The table holds the density of states near the Fermi level, work function and surface energy of 7 films that contain hydrogen. All values are my own calculations with PBE, run in CP2K.

```
crystal          crystal structure   film  DOS within 0.2 eV of the Fermi level (states/eV per atom)  work function (eV)  surface energy (J/m²)
LuH2(110)                 fluorite  7.0 Å                                                       0.23               1.884                  1.255
NaLiGaH2(110)                 I4mm  4.3 Å                                                       0.16               3.056                  0.320
LaScH4(11-20)                 R-3m  5.5 Å                                                       0.36               2.092                  0.798
HfTiH4(11-20)                 R-3m  4.9 Å                                                       0.51               3.120                  1.605
TiH2(101)                   I4/mmm  5.1 Å                                                       0.69               4.253                  1.339
ZrH(101)                  P4_2/mmc  8.2 Å                                                       0.85               3.964                  1.531
LaNiSnH2(11-20)           P6_3/mmc  6.7 Å                                                       0.59               3.689                  1.100
```

The highest density of states near the Fermi level here belongs to ZrH(101), at 0.85 states/eV per atom. At the other end is NaLiGaH2(110), with 0.16 states/eV per atom. Crystals with a higher density of states near the Fermi level mostly have a larger work function as well, though not without exceptions. An exception I find is LuH2(110), whose density of states near the Fermi level (0.23 states/eV per atom) is higher than that of NaLiGaH2(110) (0.16 states/eV per atom) while its work function (1.884 eV) is smaller than that of NaLiGaH2(110) (3.056 eV).